We report here the density and lattice parameter a of 10 crystals of space group Pm-3m that contain boron. Each value comes from a CHGNet 0.3.0 calculation run in the chgnet package.

| crystal | density (g/cm³) | a (Å) |
|---|---|---|
| CaB6 | 2.46 | 4.1349 |
| SrB6 | 3.43 | 4.1959 |
| YB6 | 3.70 | 4.1023 |
| Sc3InB | 4.26 | 4.6655 |
| BaB6 | 4.30 | 4.2725 |
| LaB6 | 4.71 | 4.1574 |
| LaRh3B | 9.64 | 4.2900 |
| NdRh3B | 9.93 | 4.2644 |
| CeRh3B | 9.99 | 4.2430 |
| HfRh3B | 11.76 | 4.1278 |

Comparing the density with the lattice parameter a across the table reveals no consistent pattern. For CaB6 4.1349 Å, SrB6 4.1959 Å, BaB6 4.2725 Å, where a single element is exchanged for heavier members of its group, each step raises the lattice parameter a.